**Results for crystals that contain nitrogen: Debye temperature, mean nearest-neighbour distance, bulk modulus and elastic constant C33**

The table that follows gives calculated values of Debye temperature, mean nearest-neighbour distance, bulk modulus and elastic constant C33 for 7 crystals that contain nitrogen. All calculations were run in MACE with MACE-MPA-0+D3(BJ).

| crystal | elastic Debye temperature (K) | mean nearest-neighbour distance (Å) | bulk modulus (GPa) | C33 (GPa) |
|---|---|---|---|---|
| Sc3AlGaN5 (I4mm) | 807 | 2.13 | 211 | 351.7 |
| TaAgN2 (R-3m) | 368 | 2.10 | 175 | 315.0 |
| ScAl2GaN4 (P4mm) | 832 | 2.02 | 221 | 336.4 |
| Sr2SiGeN4 (I-4) | 528 | 1.98 | 137 | 148.4 |
| Al5GaN6 (P3m1) | 808 | 1.90 | 182 | 294.9 |
| AlN (wurtzite) | 870 | 1.89 | 178 | 237.2 |
| AlSiCN (P3m1) | 970 | 1.85 | 216 | 505.7 |

A higher Debye temperature generally goes along with a smaller mean nearest-neighbour distance in this table. The tendency is not without exceptions. Thus Sc3AlGaN5 has a higher Debye temperature than TaAgN2 (807 K against 368 K), yet its mean nearest-neighbour distance is larger: 2.13 Å compared with 2.10 Å. At the upper end of the mean nearest-neighbour distance values stands Sc3AlGaN5 with 2.13 Å. The lower end is held by AlSiCN, with 1.85 Å.